# Table of net spin moment per atom, density of states near the Fermi level and degree of spin polarisation near the Fermi level: crystals of four elements

This table holds calculated net spin moment per atom, density of states near the Fermi level and degree of spin polarisation near the Fermi level for 13 crystals of four elements. The calculations were done in VASP 6.6.1 at the PBE level. The calculations used structures that had first been relaxed with PBEsol. One column, the mean atomic mass, comes from the formula rather than from the calculations.

| crystal | net moment per atom (μB) | DOS within 0.2 eV of the Fermi level (states/eV per atom) | degree of spin polarisation (%) | mean atomic mass (u) |
|---|---|---|---|---|
| Co3PtSiS2 (R-3m) | 0.376 | 0.72 | 1.61 | 66.3 |
| Mn3In2Re3C2 (P4mm) | 0.705 | 0.94 | 5.15 | 97.7 |
| VMnCS (P3m1) | 0.455 | 0.66 | 6.68 | 37.5 |
| CoPd2RuGe2 (P-6m2) | 0.054 | 0.81 | 12.83 | 86.4 |
| Al4Co2NiIr (Pmmm) | 0.088 | 0.42 | 13.50 | 59.6 |
| Mn6AlAgC2 (P4/mmm) | 1.088 | 0.65 | 13.62 | 48.9 |
| MnGaSe2I (P2/m) | 0.930 | 0.29 | 13.70 | 81.9 |
| KMnIrAs2 (I-4m2) | 0.386 | 0.35 | 20.26 | 87.2 |
| CrFeNiCu (P4mm) | 0.580 | 0.98 | 24.38 | 57.5 |
| CrIn2FeCu4 (R-3m) | 0.793 | 0.54 | 35.54 | 74.0 |
| Cr2GaCuSe6 (R3) | 0.434 | 0.34 | 55.01 | 71.1 |
| Y2AlCoO6 (P-6m2) | 0.185 | 0.38 | 84.33 | 36.0 |
| Sr2NbRuO6 (C2/m) | 0.102 | 0.32 | 84.91 | 46.5 |

Knowing the net spin moment per atom of a crystal in this table tells little about its mean atomic mass. The net spin moment per atom ranges from 0.054 μB for CoPd2RuGe2 to 1.088 μB for Mn6AlAgC2. If we separate the 4 crystals that contain cobalt from the rest, their mean net spin moment per atom is 0.176 μB, against 0.608 μB for the rest.